The values in the following table, the effective hole mass and band gap of 13 crystals of space group Cm, were obtained from PBEsol calculations in SIESTA 5.4.2. The calculations use crystal structures that had already been relaxed with another method, PBE. The column with the mean atomic mass comes from the formula of each crystal, not from the calculations.

| crystal | hole mass (mₑ) | band gap (eV) | mean atomic mass (u) |
|---|---|---|---|
| AlIn5As3P3 | 0.1 | 0.3 | 76.56 |
| SiGe | 0.1 | 0.5 | 50.36 |
| ZnCdSn2O4 | 0.9 | 1.0 | 59.90 |
| Al6Sb2As3P | 0.2 | 1.1 | 55.10 |
| Al3InP4 | 0.4 | 1.6 | 39.96 |
| Al3Ga4InN8 | 0.6 | 1.8 | 36.67 |
| Y4S5O | 0.5 | 1.8 | 53.19 |
| Ta2O5 | 2.2 | 2.9 | 63.13 |
| AlInB4N6 | 1.2 | 2.9 | 22.42 |
| Sc3InO6 | 2.6 | 3.2 | 34.57 |
| Al3GaO6 | 4.2 | 3.4 | 24.67 |
| Al3BN4 | 0.8 | 3.9 | 18.47 |
| ScAl3O6 | 2.3 | 4.2 | 22.19 |

On the whole, the effective hole mass is larger where the band gap is larger, although the rule is not strict. One exception is Y4S5O, which has a larger band gap than ZnCdSn2O4 (1.8 eV against 1.0 eV) but a smaller effective hole mass (0.5 mₑ against 0.9 mₑ). A mean band gap of 1.0 eV belongs to the 3 crystals that contain phosphorus, and one of 2.6 eV to all the others.